The table below collects the density of states near the Fermi level and defect formation energy of 9 point defects in crystals that contain nitrogen, all of them calculated with PBEsol in Quantum ESPRESSO 7.5.

| crystal | crystal structure | defect | DOS within 0.4 eV of the Fermi level (states/eV per atom) | defect formation energy (eV) |
|---|---|---|---|---|
| Ti2N | I4_1/amd | O interstitial, cell of 31 atoms | 0.47 | −4.962 |
| ZrNbCN | P4/mmm | C vacancy, cell of 31 atoms | 0.37 | 0.243 |
| Nb2CN | P-3m1 | C-on-N antisite, +2% biaxial strain in the (0001) plane, cell of 36 atoms | 0.43 | 1.637 |
| TiMo7N8 | P3m1 | N vacancy (site 3 of 4), cell of 31 atoms | 0.43 | 1.998 |
| HfN | I4/mmm | Hf vacancy, −1% biaxial strain in the (001) plane, cell of 31 atoms | 0.28 | 2.524 |
| Zr2Hf3N5 | R-3m | Zr vacancy, cell of 29 atoms | 0.26 | 2.960 |
| Zr3HfCN3 | R3m | N vacancy (site 1 of 3), cell of 31 atoms | 0.27 | 3.233 |
| TaNbIn2N4 | P-6m2 | C interstitial, cell of 33 atoms | 0.13 | 3.680 |
| Ti2CN | P4/mmm | Ti vacancy (next to 4 C and 2 N), +1% biaxial strain in the (001) plane, cell of 31 atoms | 0.28 | 6.867 |

Comparing the defect formation energy with the density of states near the Fermi level, one finds that a higher defect formation energy goes with a lower density of states near the Fermi level in most of the table. Compare the Ti vacancy in Ti2CN and the Zr vacancy in Zr2Hf3N5. Although the defect formation energy of the Ti vacancy in Ti2CN is higher (6.867 eV against 2.960 eV), its density of states near the Fermi level (0.28 states/eV per atom) is higher than the 0.26 states/eV per atom of the Zr vacancy in Zr2Hf3N5. The energies of the defects, all of them neutral, are stated for atoms exchanged with the pure elements.